### The degree of spin polarisation near the Fermi level and maximum atomic spin moment of crystals that contain niobium

Using Quantum ESPRESSO 7.5 and PBEsol, we calculated the degree of spin polarisation near the Fermi level and maximum atomic spin moment for 12 crystals that contain niobium, and the table shows the results.

<table>
<tr><th>crystal</th><th>structure</th><th>degree of spin polarisation (%)</th><th>max. spin moment of an atom (μB)</th></tr>
<tr><td>NbCo4Ir2W</td><td>Amm2</td><td>5.90</td><td>0.271</td></tr>
<tr><td>Nb2CoCu</td><td>P4/mmm</td><td>6.04</td><td>1.393</td></tr>
<tr><td>NbCoCu</td><td>Imma</td><td>7.54</td><td>0.297</td></tr>
<tr><td>Nb2CrCN2</td><td>Immm</td><td>9.07</td><td>1.819</td></tr>
<tr><td>HfNb2VN4</td><td>P2/m</td><td>12.10</td><td>0.481</td></tr>
<tr><td>NbVS4</td><td>P2/m</td><td>13.24</td><td>0.713</td></tr>
<tr><td>ZrNbVN3</td><td>Imm2</td><td>19.75</td><td>0.710</td></tr>
<tr><td>BaNbMnAs2</td><td>I-4m2</td><td>25.90</td><td>2.740</td></tr>
<tr><td>NbFeSn2O6</td><td>P4/mmm</td><td>50.42</td><td>2.694</td></tr>
<tr><td>Ti2NbO6</td><td>C222</td><td>56.99</td><td>0.206</td></tr>
<tr><td>NbCo2Ir</td><td>Heusler</td><td>65.39</td><td>1.039</td></tr>
<tr><td>Ba2NbRuO6</td><td>Fm-3m</td><td>68.36</td><td>0.586</td></tr>
</table>

Knowing the degree of spin polarisation near the Fermi level of a crystal here tells you little about its maximum atomic spin moment.